### Calculated mean nearest-neighbour distance and density of crystals that contain zinc

The following 9 crystals that contain zinc are listed with their mean nearest-neighbour distance and density, as calculated with PBEsol+U in the program Quantum ESPRESSO. Mean atomic masses are given for reference. They follow from the chemical formulas and are not results of the calculations.

| crystal | mean nearest-neighbour distance (Å) | density (g/cm³) | mean atomic mass (u) |
|---|---|---|---|
| ZnO (wurtzite) | 1.974 | 5.7 | 41 |
| MgZn3O4 (Pmm2) | 1.971 | 5.0 | 36 |
| MgZn3Se4 (P-4m2) | 2.462 | 4.8 | 67 |
| ZnAlSbSe (R3m) | 2.505 | 4.7 | 73 |
| ScZnGaO4 (R3m) | 1.964 | 5.1 | 35 |
| ZnHgSe2 (P-4m2) | 2.532 | 6.9 | 106 |
| MgZnSeS (P3m1) | 2.419 | 3.7 | 50 |
| MgZn2O3 (P-3m1) | 2.119 | 5.8 | 34 |
| MgZnO2 (P4/mmm) | 2.121 | 5.3 | 30 |

- The largest mean nearest-neighbour distance in the table belongs to ZnHgSe2 (2.532 Å), the smallest to ScZnGaO4 (1.964 Å).
- As a rule, the crystals with the higher mean atomic mass are also those whose mean nearest-neighbour distance is larger.
- One counterexample is MgZn3O4, whose mean atomic mass of 36 u is higher than that of MgZnO2 (30 u), although its mean nearest-neighbour distance, 1.971 Å, is smaller than the 2.121 Å of MgZnO2.